## Calculated effective electron mass, effective hole mass and minimum direct gap for crystals that contain oxygen

The following table covers 13 crystals that contain oxygen and gives their effective electron mass, effective hole mass and minimum direct gap as calculated with PBE in VASP. Before these runs, LDA relaxes each crystal structure. The formula alone sets the mean atomic mass, so this column is not a calculated result.

| crystal | structure | electron mass (mₑ) | mean atomic mass (u) | hole mass (mₑ) | minimum direct gap (eV) |
|---|---|---|---|---|---|
| TaNbO5 | Pmc2_1 | 0.7 | 50.55 | 5.091 | 2.77 |
| SiSnCO6 | P2 | 0.7 | 28.31 | 2.304 | 2.97 |
| Ta3SbO10 | Pmm2 | 0.6 | 58.90 | 1.958 | 2.21 |
| Sc2AlInO6 | R3 | 0.5 | 32.77 | 1.832 | 3.86 |
| LaYNb2O8 | C2 | 1.3 | 45.13 | 1.798 | 3.77 |
| TiSiO4 | Cmmm | 0.8 | 23.32 | 1.768 | 1.12 |
| InAsO4 | Cmcm | 0.3 | 42.29 | 1.642 | 2.08 |
| W2Pb3O9 | R-3c | 1.7 | 80.95 | 0.845 | 2.95 |
| TiSnPb2O6 | Pmm2 | 0.8 | 67.70 | 0.554 | 2.47 |
| Ca2TaBiO6 | I4/m | 0.7 | 56.61 | 0.466 | 2.41 |
| TaSn2BiO6 | I4/m | 0.4 | 72.33 | 0.459 | 1.73 |
| Sr2TaBiO6 | I4/m | 0.6 | 66.12 | 0.449 | 2.59 |
| TaPb2BiO6 | I4/m | 0.4 | 90.03 | 0.445 | 1.80 |

A higher mean atomic mass usually goes with a smaller effective hole mass in this set. Compare TaNbO5 and TiSiO4. The mean atomic mass of TaNbO5 is higher, 50.55 u against 23.32 u, yet its effective hole mass of 5.091 mₑ is larger than the 1.768 mₑ of TiSiO4.

The 4 crystals that contain bismuth have a mean effective hole mass of 0.455 mₑ, the others 1.977 mₑ. TaNbO5 has the largest effective hole mass in the table, at 5.091 mₑ, and TaPb2BiO6 the smallest, at 0.445 mₑ.